### Crystals of space group P4/mmm: minimum optical phonon frequency, mean nearest-neighbour distance, density and maximum zone-centre phonon frequency without LO shift

What follows are the calculated minimum optical phonon frequency, mean nearest-neighbour distance, density and maximum zone-centre phonon frequency without LO shift of 8 crystals of space group P4/mmm. The method was BLYP, and the program was SIESTA 5.4.2.

| crystal | min. optical phonon at Γ (cm⁻¹) | mean nearest-neighbour distance (Å) | density (g/cm³) | max. phonon at Γ, no LO shift (cm⁻¹) |
|---|---|---|---|---|
| Sc2PI3 | −135.1 | 2.8839 | 4.3 | 233.73 |
| Na2Li4HgPb | 42.4 | 3.0290 | 4.7 | 299.55 |
| Ca2TaBiO6 | −254.6 | 2.2479 | 5.9 | 765.32 |
| Sr2TaBiO6 | −235.6 | 2.2691 | 6.7 | 744.07 |
| HfTi3 | 90.0 | 2.9460 | 7.0 | 201.31 |
| Y2ZnPt | 73.0 | 3.0702 | 8.0 | 180.84 |
| TaPb2BiO6 | −275.6 | 2.2727 | 9.1 | 728.47 |
| HfWO4 | −124.9 | 2.1842 | 10.8 | 614.69 |

The mean nearest-neighbour distance is largest for Y2ZnPt (3.0702 Å) and smallest for HfWO4 (2.1842 Å). The mean nearest-neighbour distance and the maximum zone-centre phonon frequency without LO shift mostly pull in opposite directions. A larger mean nearest-neighbour distance usually comes with a lower maximum zone-centre phonon frequency without LO shift. Sr2TaBiO6 and HfWO4 go against this tendency. Sr2TaBiO6 has the larger mean nearest-neighbour distance, 2.2691 Å against 2.1842 Å. Yet its maximum zone-centre phonon frequency without LO shift is higher, 744.07 cm⁻¹ against 614.69 cm⁻¹. With BLYP, crystals usually come out slightly too large. Their densities are then slightly too low. Some frequencies in the table carry a minus sign. This is the usual way to write an imaginary frequency, and it shows that the structure is not stable as given.